Calculated formation energy, effective hole mass and minimum direct gap for crystals that contain gallium

We consider 8 crystals that contain gallium. Their formation energy, effective hole mass and minimum direct gap were calculated with Quantum ESPRESSO 7.5 at the PBEsol level and are listed below. The column with the mean atomic mass requires no calculation, since it is determined by the formula alone.

```
crystal      structure  formation energy (eV/atom)  hole mass (mₑ)  minimum direct gap (eV)  mean atomic mass (u)
Al2Ga3Sb4As         Cm                     -0.1512            0.08                      0.4                    83
Ga4As3P            R3m                     -0.3281            0.10                      0.7                    67
Ga8As5P3          Amm2                     -0.3424            0.13                      0.9                    64
Ga5As2P3            Cm                     -0.3637            0.16                      1.2                    59
AlGa4AsP4         Imm2                     -0.4103            0.21                      1.4                    50
Al2GaAs2P           Cm                     -0.4335            0.22                      1.5                    51
YGaN2           Pmc2_1                     -1.0274            1.01                      1.3                    47
AlGa2InO6        P-3m1                     -2.0599            1.62                      2.3                    38
```

As the minimum direct gap increases, the effective hole mass mostly increases too. An exception is AlGa4AsP4. Its minimum direct gap of 1.4 eV exceeds the 1.3 eV of YGaN2, but its effective hole mass, 0.21 mₑ, is smaller than that of YGaN2, 1.01 mₑ. The minimum direct gap is largest for AlGa2InO6, at 2.3 eV, and smallest for Al2Ga3Sb4As, at 0.4 eV.

It should be kept in mind that such calculations do not establish whether every one of these crystals can be made. Some are known only on paper.